The table below lists the calculated change in volume per atom and distance to the site's neighbours of 11 point defects in crystals that contain mercury, obtained with PBEsol in VASP 6.6.1.

| crystal | crystal structure | defect | change in volume (%) | mean distance to neighbours (Å) |
|---|---|---|---|---|
| HgCdTe2 | P3m1 | Au-doped, cell of 36 atoms | -1.11 | 2.7001 |
| MgCdHgTe3 | P3m1 | Li-doped, cell of 36 atoms | -1.09 | 2.7150 |
| Cd2HgTe3 | P3m1 | 25% Ga | -0.93 | 2.7392 |
| Cd3HgTe4 | P-43m | Se-doped, cell of 32 atoms | -1.09 | 2.6751 |
| HgS | P6_3mc | 5.56% Ga | -0.61 | 2.3275 |
| Zn4HgS5 | R3m | 20% Cl | 5.75 | 2.5709 |
| Li3Mg3Hg2 | P-6m2 | Al-doped, cell of 24 atoms | -0.04 | 2.9574 |
| CdHgS2 | R3m | Zn-doped, cell of 28 atoms | -2.01 | 2.3413 |
| PrCdHg2 | Heusler | 12.5% Al | -1.16 | 3.0730 |
| Cd3Hg3SeS5 | P3m1 | 20% Bi | 5.68 | 2.8973 |
| Hg4SeS3 | P-43m | I-doped, cell of 32 atoms | 3.20 | 3.0371 |

Comparing distance to the site's neighbours with change in volume per atom row by row, no consistent pattern appears. Reading down the column, Zn4HgS5 with 20% Cl has the largest change in volume per atom, 5.75 %, and Zn-doped CdHgS2 the smallest, -2.01 %.